Using VASP with BLYP, the volume per atom and density were calculated for 7 crystals with the fcc structure, and the table below gives the values.

| crystal | volume per atom (Å³) | density (g/cm³) |
|---|---|---|
| Se | 22.98 | 5.7 |
| Mn | 11.13 | 8.2 |
| Na | 37.42 | 1.0 |
| Hf | 23.17 | 12.8 |
| Pt | 16.73 | 19.4 |
| Zr | 24.06 | 6.3 |
| Sr | 56.32 | 2.6 |

On the whole, a larger volume per atom goes with a lower density in this table. Hf and Se run against this tendency: the volume per atom of Hf is larger (23.17 Å³ against 22.98 Å³), yet its density is higher (12.8 g/cm³ against 5.7 g/cm³). Although Hf has the larger volume per atom, it is the denser of the two. The reason is that its atoms are heavier on average, with a mean atomic mass of 178.49 u against 78.97 u for Se, and density is mean atomic mass divided by volume per atom. At one end of the range lies Pt, with a density of 19.4 g/cm³. At the other lies Na, with 1.0 g/cm³. With BLYP, calculated volumes are usually a little too large, and the densities correspondingly a little too low.